Computed values: maximum atomic spin moments of crystals of three elements

Below are the maximum atomic spin moments of 9 crystals of three elements. We calculated them with r2SCAN+rVV10, using VASP. The structures were relaxed beforehand with PBEsol. Unlike the other values, the mean atomic mass is simply worked out from the formula.

```
crystal	max. spin moment of an atom (μB)	mean atomic mass (u)
Mn3WO6 (R3)	4.37	44.46
Fe2Co3Ag3 (P4mm)	3.13	76.51
Fe2Co3Pt (P-3m1)	2.91	80.59
FeCoNi (I4mm)	2.82	57.82
Fe2AsBr (P-6m2)	2.69	66.63
FeNi3B2 (Fmm2)	2.50	42.26
LiFe6Ge4 (R-3m)	2.38	57.50
Co9Ni2Pt (P4/mmm)	1.98	70.24
HfVO4 (Cmmm)	1.01	48.90
```

Of all the crystals here, Mn3WO6 has the largest maximum atomic spin moment: 4.37 μB. At the other end sits HfVO4, with 1.01 μB. There is no clear link between maximum atomic spin moment and mean atomic mass in this table.